Calculations with PET-MAD-S 1.6 in UPET provide the volume per atom, density and elastic constant C11 of the 14 crystals of space group P6_3/mmc gathered in the table below.

```
crystal  volume per atom (Å³)  density (g/cm³)  C11 (GPa)
Ti4SiC3                  11.6             4.56     353.38
Hf4SiC3                  14.0            11.50     344.76
ScAl3C3                  11.6             3.31     339.87
Zr4SiC3                  14.8             6.03     310.54
AlCuO2                    9.9             5.13     307.93
V2GaP                    14.6             5.77     222.19
Ti3SiB2                  13.1             4.07     206.47
Zr2RuB                   16.6             7.37     196.97
CaCuN                    13.4             4.86     191.95
InPd2                    16.7            10.83     191.76
MgHfSi                   17.5             7.29     167.14
NaCuSi                   20.5             3.10     108.73
BaAgBi                   33.4             7.54      83.59
Sn                       35.6             5.54      68.52
```

The volume per atom broadly moves against the elastic constant C11, so that crystals whose elastic constant C11 is higher tend to have a volume per atom that is smaller. The tendency does not hold everywhere. Compared with AlCuO2, Hf4SiC3 has the higher elastic constant C11 (344.76 GPa against 307.93 GPa) but a volume per atom that is larger, 14.0 Å³ against 9.9 Å³. The tendency is broken as well by Zr4SiC3 and Ti3SiB2. Of the two, Zr4SiC3 has the higher elastic constant C11 (310.54 GPa against 206.47 GPa), whereas its volume per atom is larger: 14.8 Å³ for Zr4SiC3 and 13.1 Å³ for Ti3SiB2.